The table lists the Debye temperature and density of 9 crystals that contain sulfur, calculated with PBEsol in the unnamed plane-wave code. The mean atomic mass is not a calculated result but follows from the formula.

```
crystal       structure  elastic Debye temperature (K)  density (g/cm³)  mean atomic mass (u)
Cs3LaLu2S6         C2/m                         240.62              5.3                    90
Pb3Se2S            Immm                         213.26              8.2                   135
In4TeS3              Pm                         209.49              5.6                    85
In3BiS6          P2_1/m                         218.21              5.4                    75
Al2CuAgS4         I-42m                         333.11              3.8                    44
Zn2AlAgSe2S2       Fmm2                         279.40              4.7                    61
In4Te5S              Cm                         152.10              5.5                   113
MgNb2S4            Pnnm                         456.91              4.5                    48
CsCrS2             R-3m                         326.64              4.7                    62
```

At 456.91 K, the Debye temperature of MgNb2S4 is the highest in the table. The lowest is that of In4Te5S, at 152.10 K. Crystals with a higher density mostly have a lower Debye temperature. Pb3Se2S and In4Te5S go against this tendency. The density of Pb3Se2S is higher (8.2 g/cm³ against 5.5 g/cm³), yet its Debye temperature is higher: 213.26 K against 152.10 K. The 3 crystals that contain indium have a mean Debye temperature of 193.27 K, the others one of 308.32 K.